**Elemental crystals compared by Debye temperature and elastic constant C44**

MACE 0.3.16 calculations with MACE-MPA-0 gave the Debye temperature and elastic constant C44 of the 14 elemental crystals in the table.

| crystal | structure | elastic Debye temperature (K) | C44 (GPa) |
|---|---|---|---|
| Co | fcc | 513 | 146.13 |
| Ni | fcc | 489 | 135.97 |
| Fe | fcc | 432 | 119.97 |
| Cr | bcc | 625 | 107.34 |
| Ni | hcp | 460 | 68.85 |
| Ag | fcc | 208 | 40.98 |
| As | Pm-3m | 324 | 23.03 |
| Mg | fcc | 338 | 21.48 |
| Sn | P6_3/mmc | 172 | 16.65 |
| Ge | Pm-3m | 262 | 13.99 |
| Pb | fcc | 101 | 13.72 |
| Sb | Pm-3m | 202 | 11.90 |
| V | bcc | 255 | 6.93 |
| Te | Pm-3m | 131 | 5.12 |

In this table, a higher Debye temperature usually comes with a higher elastic constant C44. An exception: V has a higher Debye temperature than Sn (255 K against 172 K), yet its elastic constant C44 is lower (6.93 GPa against 16.65 GPa). Co has the highest elastic constant C44 in the table (146.13 GPa), and Te has the lowest elastic constant C44 (5.12 GPa).